Calculated Drude plasma energy and longitudinal speed of sound of crystals of space group Pmmm

For 13 crystals of space group Pmmm, the Drude plasma energy and longitudinal speed of sound were calculated with PBEsol using VASP 6.6.1, and the results are collected in the following table.

| crystal | Drude plasma energy (eV) | longitudinal speed of sound (km/s) |
|---|---|---|
| CoNiW2 | 5.64 | 5.5 |
| TiTaW2 | 7.49 | 4.6 |
| TiCu2Mo | 6.18 | 5.6 |
| TiTaAl2 | 5.12 | 5.7 |
| TiNbCu2 | 6.18 | 5.4 |
| PdIr | 6.10 | 5.1 |
| TiTaPtRu | 6.25 | 5.0 |
| FeCoPt2 | 6.23 | 4.9 |
| Co3Ag | 6.13 | 5.3 |
| TaNbW2 | 7.96 | 4.8 |
| TiTaCu2 | 6.14 | 4.8 |
| FeNi2Pt | 5.41 | 5.2 |
| CoNiMo2 | 5.86 | 6.6 |

A tendency can be seen for the Drude plasma energy to be lower in crystals whose longitudinal speed of sound is higher. An exception to the tendency is found in TiCu2Mo and FeNi2Pt, where the longitudinal speed of sound is higher for TiCu2Mo (5.6 km/s versus 5.2 km/s) while the Drude plasma energy of TiCu2Mo is higher (6.18 eV versus 5.41 eV). Likewise, TiNbCu2 has a higher longitudinal speed of sound than PdIr (5.4 km/s versus 5.1 km/s), while its Drude plasma energy is higher, with 6.18 eV for TiNbCu2 against 6.10 eV for PdIr.